Density of states near the Fermi level and distance to the site's neighbours of point defects in crystals that contain lithium from calculation

Below are the calculated density of states near the Fermi level and distance to the site's neighbours of 15 point defects in crystals that contain lithium. All values come from PBE calculations in VASP.

```
crystal     crystal structure                                           defect  DOS within 0.4 eV of the Fermi level (states/eV per atom)  mean distance to neighbours (Å)
LiB2C4                   Cmmm                       Cl-doped, cell of 28 atoms                                                        0.1                           2.1145
LiAg2AsO4               I-42m                       Pb-doped, cell of 32 atoms                                                        0.1                           2.5445
LiC6                   P6/mmm                        N-doped, cell of 28 atoms                                                        0.2                           1.4367
Li3Al2                   R-3m                       Pb-doped, cell of 35 atoms                                                        0.2                           3.0243
Li2Mg3As2S             P4/mmm                       Si-doped, cell of 32 atoms                                                        0.2                           2.7616
LiMoN2                     Cm  25% Ru, +2% biaxial strain in the (10-10) plane                                                        0.2                           2.0953
LiTlPd2                I4/mmm                       In-doped, cell of 32 atoms                                                        0.3                           2.8419
Li2PtOsO6                 R-3                        V-doped, cell of 40 atoms                                                        0.3                           1.8876
LiCd                  WC type                       Ga-doped, cell of 36 atoms                                                        0.4                           2.9971
LiPt2Sn              P6_3/mmc                       Zn-doped, cell of 32 atoms                                                        0.4                           3.0840
NaLiHg                  P-6m2                       Ag-doped, cell of 36 atoms                                                        0.4                           2.9390
Li3Cu2O4                 C2/m                                         16.7% Ni                                                        0.5                           1.8735
LiCuOs2O6                 R32                       Sn-doped, cell of 40 atoms                                                        0.6                           2.0770
LiCrRu2               Heusler                       Mn-doped, cell of 32 atoms                                                        0.8                           2.5485
Ca2LiMg               Heusler                       Zr-doped, cell of 32 atoms                                                        0.9                           3.2015
```

Of the crystals listed, Zr-doped Ca2LiMg has the largest distance to the site's neighbours (3.2015 Å) and N-doped LiC6 the smallest (1.4367 Å). No clear link between the density of states near the Fermi level and the distance to the site's neighbours is apparent in these data. Averaged over the 4 crystals that contain oxygen, the distance to the site's neighbours is 2.0957 Å, compared with 2.6404 Å for the rest.